# The effective electron mass and minimum direct gap of selected crystals that contain titanium, as calculated

For 12 crystals that contain titanium, we report the effective electron mass and minimum direct gap as obtained from calculations with AM05, run in SIESTA. The crystal structures used here had already been relaxed with r2SCAN before these calculations were run. Unlike the other columns, the mean atomic mass is not calculated in these runs. It is derived from the formula alone.

| crystal | structure | electron mass (mₑ) | minimum direct gap (eV) | mean atomic mass (u) |
|---|---|---|---|---|
| TiO2 | fluorite | 0.68 | 1.801 | 27 |
| TiGeO4 | P312 | 1.68 | 3.987 | 31 |
| SrSc2TiO6 | R32 | 1.08 | 2.374 | 32 |
| HfTi2SiC4 | P3m1 | 0.63 | 0.960 | 44 |
| TiSi2GeO8 | P3m1 | 4.03 | 4.563 | 25 |
| BaTiO3 | cubic perovskite | 0.56 | 1.879 | 47 |
| Ba2HfTiO6 | Pmm2 | 1.53 | 2.652 | 60 |
| Ba2ZrTiO6 | Pmm2 | 0.69 | 2.683 | 51 |
| SrTiBi2O6 | R32 | 0.85 | 0.822 | 65 |
| Ba2SrTi3O9 | Cmmm | 0.55 | 1.911 | 43 |
| TiSiGeO6 | P2 | 2.65 | 4.257 | 27 |
| SrTiGa2O6 | R32 | 1.14 | 2.031 | 37 |

- The minimum direct gap ranges from 0.822 eV for SrTiBi2O6 up to 4.563 eV for TiSi2GeO8.
- Across the table, crystals with a larger minimum direct gap tend to have a larger effective electron mass as well, although the trend is not strict.
- An example that runs the other way is Ba2SrTi3O9, whose minimum direct gap of 1.911 eV is larger than the 0.822 eV of SrTiBi2O6, while its effective electron mass, 0.55 mₑ, is smaller than the 0.85 mₑ found for SrTiBi2O6.
- The crystals Ba2ZrTiO6 and SrTiGa2O6 likewise depart from the tendency. Although Ba2ZrTiO6 has the larger minimum direct gap of the two, 2.683 eV against 2.031 eV for SrTiGa2O6, it shows the smaller effective electron mass, 0.69 mₑ against 1.14 mₑ.
- For the 3 crystals that contain germanium, the mean minimum direct gap comes to 4.269 eV, against 1.901 eV for the other entries.

These results do not establish that all of the crystals can be made. Some of them exist only on paper.